### Maximum atomic spin moment and maximum gap near the Fermi level of point defects in crystals that contain nitrogen

For 8 point defects in crystals that contain nitrogen we computed the maximum atomic spin moment and maximum gap near the Fermi level with mBEEF in VASP, and the results are collected in the table. Before these calculations, the structures had already been relaxed with HSE06.

\begin{tabular}{lrrrr}
\hline
crystal & crystal structure & defect & max. spin moment of an atom (μB) & max. gap near the Fermi level (eV) \\
\hline
Si3Sn3N8 & C2 & Sn vacancy (site 2 of 2), cell of 27 atoms & 0.59 & 0.5 \\
ZnCN2 & I-42d & Ga-doped, cell of 32 atoms & 0.59 & 2.1 \\
HC2N3 & Cmc2\_1 & H vacancy, cell of 47 atoms & 0.57 & 3.8 \\
GaN & zinc blende & Se-doped, cell of 32 atoms & 0.40 & 0.9 \\
Si2N2O & Cmc2\_1 & Au-doped, cell of 40 atoms & 0.28 & 3.7 \\
AgCSN & Pnnm & Sb-doped, cell of 64 atoms & 0.22 & 2.0 \\
ZnGeN2 & Pna2\_1 & Si-doped, cell of 32 atoms & 0.22 & 0.7 \\
Mg2AsN3 & Cmc2\_1 & S-doped, cell of 48 atoms & 0.21 & 2.5 \\
\hline
\end{tabular}

We looked for a trend between the maximum atomic spin moment and the maximum gap near the Fermi level here and found none worth stating.